**Computed maximum zone-centre phonon frequency without LO shift, Poisson's ratio and bulk modulus for crystals of three elements**

We calculated the maximum zone-centre phonon frequency without LO shift, Poisson's ratio and bulk modulus of 13 crystals of three elements with MACE-MPA-0, running the calculations in MACE 0.3.16. The table gathers the results.

```
crystal                max. phonon at Γ, no LO shift (cm⁻¹)  Poisson's ratio  bulk modulus (GPa)
GaIn2Sb3 (Cm)                                        192.89            0.301                  43
GaInSb2 (P3m1)                                       196.34            0.289                  44
Pb2SeS (C2/m)                                        236.03            0.287                  46
Mg4ZnSe5 (I4/m)                                      213.87            0.238                  63
ScAlAu (half-Heusler)                                214.04            0.360                  68
Ca5CdO6 (Cm)                                         454.25            0.336                  80
Mn2Fe3Ni5 (P2/m)                                     258.68            0.271                 153
Ti2WGe6 (C222)                                       289.08            0.236                 154
TaAsP (C2/m)                                         370.17            0.296                 170
Ti2Sn3O10 (P4_2/mnm)                                 731.33            0.285                 177
Ru2MoSi6 (I4/mmm)                                    389.40            0.310                 195
IrWO4 (P2_1/c)                                       579.60            0.363                 234
MnCr2B2 (P4/mbm)                                     718.92            0.214                 266
```

Of all the crystals listed, Ti2Sn3O10 has the highest maximum zone-centre phonon frequency without LO shift and GaIn2Sb3 the lowest maximum zone-centre phonon frequency without LO shift, with 731.33 cm⁻¹ and 192.89 cm⁻¹. As a rough rule, crystals with a higher maximum zone-centre phonon frequency without LO shift also tend to have a higher bulk modulus. Not every pair follows this rule. Ca5CdO6 has a higher maximum zone-centre phonon frequency without LO shift than Ti2WGe6 (454.25 cm⁻¹ against 289.08 cm⁻¹), yet its bulk modulus is lower: 80 GPa against 154 GPa. We can also point to Ti2Sn3O10 and IrWO4 as an exception. The values of maximum zone-centre phonon frequency without LO shift are 731.33 cm⁻¹ and 579.60 cm⁻¹, so Ti2Sn3O10 has the higher maximum zone-centre phonon frequency without LO shift. Its bulk modulus, though, is lower than that of IrWO4, with 177 GPa against 234 GPa. Splitting the table helps here. Crystals that contain oxygen, 3 in all, average 588.39 cm⁻¹ in maximum zone-centre phonon frequency without LO shift, and the rest average 307.94 cm⁻¹.